### Crystals of space group R-3m: Young's modulus and elastic constant C44

The table below lists the Young's modulus and elastic constant C44 of 7 crystals of space group R-3m. All values were calculated with SevenNet-0 using SevenNet.

| crystal | Young's modulus (GPa) | C44 (GPa) |
|---|---|---|
| In2Pd3Ge | 44.00 | 9 |
| LuAgF4 | 54.88 | 11 |
| HfZn3Ga3 | 77.38 | 23 |
| FePd | 129.05 | 46 |
| Mg4Zn3O7 | 181.06 | 58 |
| Zr2Hf3N5 | 256.00 | 121 |
| Hf4NbC5 | 371.15 | 182 |

Ordered by elastic constant C44 or by Young's modulus, the crystals stand in precisely the same sequence. Of all the crystals listed, Hf4NbC5 has the highest Young's modulus, at 371.15 GPa. The lowest Young's modulus belongs to In2Pd3Ge, at 44.00 GPa.